The values below are calculated with optB86b-vdW in VASP 6.6.1 and cover the degree of spin polarisation near the Fermi level and density of states near the Fermi level of 15 crystals of three elements. The calculations start from structures relaxed with PBEsol. The mean atomic mass follows from the formula alone and is not a result of the calculations.

```
crystal	degree of spin polarisation (%)	mean atomic mass (u)	DOS within 0.2 eV of the Fermi level (states/eV per atom)
Co2NiRu3 (P-3m1)	3.7	79.96	1.346
Co2RhIr (Cm)	4.5	103.25	1.451
TaVSe5 (I4mm)	5.0	89.54	0.667
Nb4CrN5 (I4/mmm)	7.0	49.37	0.455
Sc3FeC4 (Immm)	10.7	29.84	0.380
ZrCr2N3 (P-3m1)	11.9	39.54	0.358
MgMnGe (P4/nmm)	12.2	50.62	0.562
Mn2Fe2Co (C2/m)	13.2	56.10	1.423
Mn6GePb (P-6m2)	27.0	76.18	1.093
TiTlNi (P-62m)	30.0	103.65	0.677
Ti3CrN4 (C2/m)	31.7	31.45	0.361
MnAlGe (P4/nmm)	48.3	51.52	0.544
Fe2MoB4 (Immm)	61.0	35.84	0.542
Al2Co3Au3 (Fmmm)	72.5	102.71	0.857
Fe3Co2Ni (P-3m1)	77.4	57.35	1.229
```

Of all crystals listed, Fe3Co2Ni shows the highest degree of spin polarisation near the Fermi level, at 77.4 %, while Co2NiRu3 shows the lowest, at 3.7 %. We find no clear connection between the degree of spin polarisation near the Fermi level and the mean atomic mass of these crystals.